This data set lists the heat capacity at 300 K and linear thermal expansion coefficient at 300 K of 14 crystals of space group Pm-3m, all calculated with PBEsol in VASP.

| crystal | isobaric heat capacity at 300 K (J/(K·mol of atoms)) | linear thermal expansion at 300 K (×10⁻⁶/K) |
|---|---|---|
| La4Sb3P | 24.7 | 12 |
| LaPb3Te4 | 25.7 | 16 |
| Sr3CaS4 | 24.0 | 14 |
| TaNb3C4 | 18.6 | 5 |
| La4SbAs3 | 24.6 | 10 |
| Sc3SnB | 21.8 | 9 |
| CaPb3S4 | 24.7 | 17 |
| Sc4Sb3P | 24.0 | 14 |
| Sr3SnO | 24.2 | 15 |
| InNi3N | 22.6 | 11 |
| YRh3B | 22.3 | 7 |
| HgPb3F8 | 24.9 | 26 |
| Y4Sb3P | 24.4 | 12 |
| Sr4Se3S | 24.6 | 14 |

The linear thermal expansion coefficients at 300 K and heat capacities at 300 K in the table broadly rise together, so that a crystal with a larger linear thermal expansion coefficient at 300 K usually also has a higher heat capacity at 300 K. One departure from this trend is Sr3SnO: its linear thermal expansion coefficient at 300 K of 15 ×10⁻⁶/K is larger than that of La4Sb3P (12 ×10⁻⁶/K), yet its heat capacity at 300 K, 24.2 J/(K·mol of atoms), is lower than the 24.7 J/(K·mol of atoms) of La4Sb3P.